Table of lattice parameter a and density for crystals of space group C2/m that contain tin

The table lists the lattice parameter a and density of 6 crystals of space group C2/m that contain tin, calculated with CHGNet 0.3.0 in the chgnet package.

| crystal | a (Å) | density (g/cm³) |
|---|---|---|
| Cu3AuSn4 | 12.714 | 8.764 |
| CoRu5Sn6 | 10.981 | 9.053 |
| SiSn3O8 | 9.245 | 6.259 |
| Sn6SeS5 | 13.172 | 5.154 |
| Ge3SnO8 | 9.072 | 6.162 |
| Na2CoSnO4 | 11.009 | 5.040 |

Comparing the density with the lattice parameter a does not reveal any clear pattern here. For the 3 crystals that contain oxygen, the lattice parameter a averages 9.775 Å. The other crystals average 12.289 Å.